# Estimated Vickers hardness, density and longitudinal speed of sound of crystals of three elements from calculation

For 9 crystals of three elements, the estimated Vickers hardness, density and longitudinal speed of sound given below were calculated with PET-OMat-S using UPET.

| crystal | estimated Vickers hardness (GPa) | density (g/cm³) | longitudinal speed of sound (km/s) |
|---|---|---|---|
| Si4SnC5 (R3m) | 23.17 | 4.2 | 9.60 |
| Ga6PN5 (P31m) | 13.94 | 5.5 | 6.93 |
| Ga5InP6 (Pmm2) | 6.67 | 4.1 | 5.63 |
| Ga3As2P (I-4m2) | 6.11 | 4.7 | 4.99 |
| Si4GeSn3 (P2) | 5.21 | 4.3 | 4.89 |
| GaIn4P5 (Imm2) | 5.07 | 4.5 | 4.85 |
| Al6GaSb7 (I-4m2) | 4.28 | 4.3 | 4.51 |
| In2SbP (R3m) | 3.11 | 5.1 | 3.74 |
| GaIn2Sb3 (Imm2) | 2.92 | 5.4 | 3.44 |

Without exception, the crystals keep the same order whether sorted by estimated Vickers hardness or by longitudinal speed of sound. Of the crystals listed, 3 contain antimony. Their mean longitudinal speed of sound is 3.90 km/s, compared with 6.15 km/s for the others. Among these crystals, GaIn2Sb3 has the lowest longitudinal speed of sound, 3.44 km/s, while that of Si4SnC5 is highest, 9.60 km/s.